Computed data for crystals of space group I-4m2 that contain phosphorus: formation energy, maximum zone-centre phonon frequency without LO shift, mean nearest-neighbour distance and minimum optical phonon frequency

The table lists the calculated formation energy, maximum zone-centre phonon frequency without LO shift, mean nearest-neighbour distance and minimum optical phonon frequency of 11 crystals of space group I-4m2 that contain phosphorus, obtained with PET-OMAD-S in UPET 0.3.1.

<table>
<tr><th>crystal</th><th>formation energy (eV/atom)</th><th>max. phonon at Γ, no LO shift (cm⁻¹)</th><th>mean nearest-neighbour distance (Å)</th><th>min. optical phonon at Γ (cm⁻¹)</th></tr>
<tr><td>In2BSb2P</td><td>0.1826</td><td>481.48</td><td>2.45</td><td>50.80</td></tr>
<tr><td>Al2InSbP2</td><td>−0.2607</td><td>388.33</td><td>2.47</td><td>68.29</td></tr>
<tr><td>Mg4PNCl2</td><td>−1.0330</td><td>618.26</td><td>2.33</td><td>−158.29</td></tr>
<tr><td>Al3As2P</td><td>−0.4726</td><td>419.20</td><td>2.42</td><td>83.16</td></tr>
<tr><td>Ga3As2P</td><td>−0.3365</td><td>341.00</td><td>2.41</td><td>66.42</td></tr>
<tr><td>AlGa4P5</td><td>−0.4345</td><td>449.19</td><td>2.36</td><td>72.30</td></tr>
<tr><td>In3As2P</td><td>−0.1960</td><td>299.13</td><td>2.60</td><td>48.87</td></tr>
<tr><td>In3SbP2</td><td>−0.1263</td><td>297.76</td><td>2.61</td><td>43.88</td></tr>
<tr><td>Al2GaAs2P</td><td>−0.4299</td><td>409.52</td><td>2.42</td><td>75.97</td></tr>
<tr><td>GaSb2AsP2</td><td>0.1720</td><td>332.29</td><td>2.52</td><td>−28.94</td></tr>
<tr><td>B3PN2</td><td>−0.6302</td><td>1013.10</td><td>1.66</td><td>358.13</td></tr>
</table>

Crystals with a higher maximum zone-centre phonon frequency without LO shift tend to have a smaller mean nearest-neighbour distance. In2BSb2P runs against this tendency: its maximum zone-centre phonon frequency without LO shift is higher than that of Ga3As2P (481.48 cm⁻¹ vs. 341.00 cm⁻¹), but its mean nearest-neighbour distance is larger (2.45 Å vs. 2.41 Å). The mean nearest-neighbour distance is largest for In3SbP2 (2.61 Å) and smallest for B3PN2 (1.66 Å). For Al3As2P 2.42 Å, Ga3As2P 2.41 Å, In3As2P 2.60 Å, where only one element changes down a group, the mean nearest-neighbour distance rises at some steps and falls at others. Negative frequencies in the table denote imaginary modes, indicating that the structure is not stable in this form.